The following values of work function and mean nearest-neighbour distance were computed for 15 films with (010) faces that contain lead. All calculations were performed with PBEsol in GPAW 26.7.0.

| crystal | crystal structure | film | work function (eV) | mean nearest-neighbour distance (Å) |
|---|---|---|---|---|
| CrPbO4(010) | Cmmm | 6.7 Å | 5.945 | 1.949 |
| Si3Ge3PbC(010) | Cm | 3.8 Å | 4.879 | 2.194 |
| Si2Ge3Pb(010) | Imm2 | 12.2 Å | 4.728 | 2.470 |
| Ge2Sn3Pb(010) | Imm2 | 6.7 Å | 4.506 | 2.746 |
| Pb3TeSe2(010) | C2/c | 6.6 Å | 4.440 | 3.003 |
| PbTe(010) | NiAs type | 3.9 Å | 4.428 | 3.103 |
| Pb6SeS5(010) | C2/m | 18.9 Å | 4.215 | 2.835 |
| SnPb5Se6(010) | C2/m | 19.3 Å | 4.182 | 2.925 |
| Si3GeSn6Pb2(010) | – | 8 Å, Pb at the surface | 4.086 | 2.681 |
| Si3Ge3Sn2Pb4(010) | – | 8 Å, Pb at the surface | 3.961 | 2.617 |
| InPb(010) | – | 10 Å, In at the surface | 3.907 | 3.229 |
| In2SnPb3(010) | – | 10 Å, Sn at the surface | 3.859 | 3.151 |
| In2TlPb3(010) | – | 10 Å, Tl at the surface | 3.788 | 3.308 |
| MgIn2Pb3(010) | – | 10 Å, Mg at the surface | 3.719 | 3.124 |
| Ba6SiGe3Pb2(010) | – | 8 Å, Pb at the surface | 3.147 | 3.002 |

The largest work function in the table is found for CrPbO4(010), at 5.945 eV, and the smallest work function for Ba6SiGe3Pb2(010), at 3.147 eV. On the whole, a larger mean nearest-neighbour distance is accompanied by a smaller work function, though some exceptions occur. If Pb3TeSe2(010) is compared with Si3Ge3Sn2Pb4(010), the tendency is seen to be reversed. The mean nearest-neighbour distance of Pb3TeSe2(010) (3.003 Å) is larger than that of Si3Ge3Sn2Pb4(010) (2.617 Å), whereas its work function (4.440 eV) is larger than that of Si3Ge3Sn2Pb4(010) (3.961 eV).